This entry covers 18 films with (010) faces that contain oxygen. Their surface energy and band gap were calculated with PBE, using GPAW.

| crystal | crystal structure | film | surface energy (J/m²) | band gap (eV) |
|---|---|---|---|---|
| TeO2(010) | P2_12_12_1 | 5.1 Å | 0.3 | 3.06 |
| TiCrO4(010) | Cmmm | 13.0 Å | 0.4 | 0.00 |
| CaV2O6(010) | C2/m | 7.3 Å | 0.4 | 2.91 |
| TiNbO4(010) | Cmmm | 13.7 Å | 0.4 | 0.00 |
| TaVO5(010) | P2_1/m | 7.5 Å | 0.5 | 1.66 |
| HfVO4(010) | Pc | 4.9 Å | 0.6 | 0.28 |
| HfTiO4(010) | Pc | 5.0 Å | 0.7 | 3.36 |
| ZnCdO2(010) | Pmc2_1 | 18.2 Å | 0.7 | 0.34 |
| ZrGeO4(010) | Cmmm | 6.8 Å | 0.8 | 1.81 |
| Sr2CuO3(010) | Immm | 4.0 Å | 0.9 | 0.00 |
| La2MgTiO6(010) | P2_1/c | 11.3 Å | 1.0 | 2.95 |
| MgZn3O4(010) | Cm | 4.9 Å | 1.0 | 1.87 |
| Si3GeO8(010) | Immm | 9.1 Å | 1.1 | 2.86 |
| GeSnO4(010) | P2_1/c | 9.9 Å | 1.1 | 0.99 |
| Sc2TiSiO7(010) | Cm | 4.4 Å | 1.3 | 3.14 |
| Mg3CdO4(010) | C2/m | 7.7 Å | 1.7 | 0.85 |
| SiO2(010) | Pna2_1 | 10.7 Å | 1.8 | 3.72 |
| TaNO(010) | P2_1/c | 7.6 Å | 3.0 | 0.69 |

The highest surface energy here is 3.0 J/m², for TaNO(010). The lowest is 0.3 J/m², for TeO2(010). No clear link between band gap and surface energy appears here. The 3 crystals that contain vanadium have a mean surface energy of 0.5 J/m². The others have a mean of 1.1 J/m².